Calculations with MACE-MPA-0 in MACE gave mean nearest-neighbour distance and density for 15 crystals that contain tungsten. The table collects the results. Mean atomic masses come from the chemical formula alone.

| crystal | structure | mean nearest-neighbour distance (Å) | density (g/cm³) | mean atomic mass (u) |
|---|---|---|---|---|
| Co3W2Mo3 | C2 | 2.5218 | 12.5 | 104.0 |
| TiTaWC3 | P3m1 | 2.1827 | 11.8 | 74.8 |
| Zn3WN4 | Pmc2_1 | 1.8948 | 7.0 | 54.5 |
| TiAl2W3C2 | P-3m1 | 2.2718 | 10.6 | 84.7 |
| WN | rock salt | 2.1981 | 15.5 | 98.9 |
| W2Mo2Si5Ge3 | Amm2 | 2.6137 | 8.9 | 76.5 |
| V2WO8 | Cmm2 | 1.7840 | 4.7 | 37.6 |
| ZnWO4 | P2/c | 1.9197 | 7.5 | 52.2 |
| CoW | P4/mmm | 2.6319 | 15.5 | 121.4 |
| W2N | rutile | 2.0734 | 16.7 | 127.2 |
| TiWSi2 | Imm2 | 2.5473 | 8.2 | 72.0 |
| Ta2WC3 | I4/mmm | 2.1942 | 14.7 | 97.0 |
| TaW2B6 | R-3m | 1.9623 | 12.7 | 68.2 |
| WMoGe2 | P-3m1 | 2.5977 | 11.2 | 106.3 |
| TaNbWC3 | P3m1 | 2.2075 | 12.4 | 82.3 |

At 16.7 g/cm³, W2N has the highest density in the table. At the other end stands V2WO8, with 4.7 g/cm³. The mean atomic mass and the density tend to rise together in this table. The tendency fails for TiAl2W3C2 and TaW2B6. The mean atomic mass is 84.7 u for TiAl2W3C2 and 68.2 u for TaW2B6. The density is 10.6 g/cm³ for TiAl2W3C2 and 12.7 g/cm³ for TaW2B6, so that of TiAl2W3C2 is lower. The volume per atom of TiAl2W3C2 is 13.3 Å³. That of TaW2B6 is 8.9 Å³. This difference outweighs the heavier atoms of TiAl2W3C2. As a result, TiAl2W3C2 is the less dense crystal.